Calculated density of states near the Fermi level, distance to the site's neighbours and change in volume per atom for point defects in crystals that contain titanium

For 17 point defects in crystals that contain titanium, the density of states near the Fermi level, distance to the site's neighbours and change in volume per atom were calculated with PBEsol using the unnamed plane-wave code, and the table gives the results.

```
crystal      crystal structure                                           defect  DOS within 0.4 eV of the Fermi level (states/eV per atom)  mean distance to neighbours (Å)  change in volume (%)
Li5TiAs2N               P4/mmm                       Sc-doped, cell of 36 atoms                                                      0.216                             2.10                   2.8
Ti2N                    rutile                                         6.25% Hf                                                      0.504                             2.15                   1.7
ZrHfTi4N6                 C2/m                                          16.7% C                                                      0.350                             2.18                   1.2
TiNb2N3                   Cmcm                                           25% Hf                                                      0.403                             2.21                   1.7
Ti3Ta3Al2C4              P-3m1                       Nb-doped, cell of 48 atoms                                                      0.308                             2.23                   0.1
Hf2Ti3CN4                 R-3m                                            25% B                                                      0.352                             2.29                   3.6
Ti3CN2                    C2/m                        F-doped, cell of 36 atoms                                                      0.350                             2.30                   1.3
Ti7C3N4                    R3m                                          8.33% S                                                      0.318                             2.34                   2.7
TiS                    WC type                       Sn-doped, cell of 36 atoms                                                      0.361                             2.62                   2.5
HfTiIr2Si4                  Pm  12.5% Zn, +2% biaxial strain in the (001) plane                                                      0.505                             2.64                   0.3
Ti2AlN                P6_3/mmc                                         2.78% Pb                                                      0.436                             2.66                   1.3
TiAlCu2                Heusler                       Sn-doped, cell of 32 atoms                                                      0.495                             2.68                   1.5
Ti2TaCo3                    Cm                                         16.7% Nb                                                      1.005                             2.71                   0.0
Ti4NiRu5                P4/mmm                                            5% Fe                                                      0.723                             2.73                  -0.3
TiPt3               Cu3Au type                       Ir-doped, cell of 32 atoms                                                      0.633                             2.74                  -0.3
Ti2SbP                P6_3/mmc                                           25% Cd                                                      0.579                             2.97                   0.5
Ti2In5                  P4/mbm                       Mg-doped, cell of 28 atoms                                                      0.703                             3.03                   0.1
```

As the change in volume per atom increases, the density of states near the Fermi level mostly decreases. The tendency fails for Ti2N with 6.25% Hf and Nb-doped Ti3Ta3Al2C4. Although Ti2N with 6.25% Hf has the larger change in volume per atom, 1.7 % against 0.1 %, its density of states near the Fermi level of 0.504 states/eV per atom is higher than the 0.308 states/eV per atom of Nb-doped Ti3Ta3Al2C4. Of the crystals listed, 8 contain nitrogen. Their mean change in volume per atom is 2.0 %, while that of the others is 0.5 %.